### Computed effective electron mass, effective hole mass and minimum direct gap of crystals that contain carbon

We calculated the effective electron mass, effective hole mass and minimum direct gap of 18 crystals that contain carbon with PBEsol in GPAW, and the table collects the results. The structures used here had first been relaxed with PBE. The mean atomic mass was obtained from the chemical formula rather than from the calculations.

\begin{tabular}{lrrrrr}
\hline
crystal & structure & electron mass (mₑ) & hole mass (mₑ) & mean atomic mass (u) & minimum direct gap (eV) \\
\hline
SiCO4 & I-4 & 0.6 & 3.57 & 17 & 7.106 \\
Si2GeCO8 & P3 & 0.8 & 1.95 & 22 & 4.110 \\
ZnCO3 & R-3c & 0.6 & 1.72 & 25 & 4.412 \\
TiSiC2 & P-4m2 & 0.5 & 1.22 & 25 & 0.355 \\
Si7SnC8 & Pm & 0.3 & 0.65 & 26 & 1.520 \\
CaCO3 & R-3c & 1.7 & 2.60 & 20 & 5.089 \\
Ge2CSO & Cc & 0.4 & 1.60 & 41 & 1.626 \\
Si5GeC6 & P3m1 & 0.4 & 0.60 & 24 & 3.006 \\
Si2GeCO8 & C2 & 0.7 & 2.66 & 22 & 4.423 \\
TiCO4 & I4\_1/amd & 5.1 & 1.95 & 21 & 2.057 \\
SiSnC2 & P-4m2 & 0.3 & 0.36 & 43 & 1.958 \\
GeSiC2 & P6\_3mc & 0.4 & 0.53 & 31 & 3.171 \\
CdCO3 & R-3c & 0.6 & 1.73 & 34 & 3.464 \\
ZrSi2C3 & P6\_3mc & 0.5 & 0.30 & 31 & 0.598 \\
MgCO3 & R-3c & 1.1 & 3.21 & 17 & 5.574 \\
ZrSi5C6 & P3m1 & 0.3 & 0.29 & 25 & 0.706 \\
SiPbC2 & P-4m2 & 0.3 & 0.25 & 65 & 1.104 \\
Ti3CO8 & P3m1 & 1.2 & 1.65 & 24 & 2.492 \\
\hline
\end{tabular}

Of all entries, SiCO4 has the largest effective hole mass (3.57 mₑ) and SiPbC2 has the smallest (0.25 mₑ). The effective hole mass and the minimum direct gap tend to rise together: a larger effective hole mass usually means a larger minimum direct gap. The tendency does not hold for TiSiC2 and SiSnC2. Although TiSiC2 has the larger effective hole mass, 1.22 mₑ compared with 0.36 mₑ, its minimum direct gap of 0.355 eV is smaller than the 1.958 eV of SiSnC2. Another exception is Ge2CSO compared with GeSiC2. Although Ge2CSO has the larger effective hole mass, 1.60 mₑ against 0.53 mₑ for GeSiC2, it has a smaller minimum direct gap: 1.626 eV against 3.171 eV. Of the crystals listed, 10 contain oxygen. Their mean effective hole mass is 2.26 mₑ, compared with 0.53 mₑ for the others.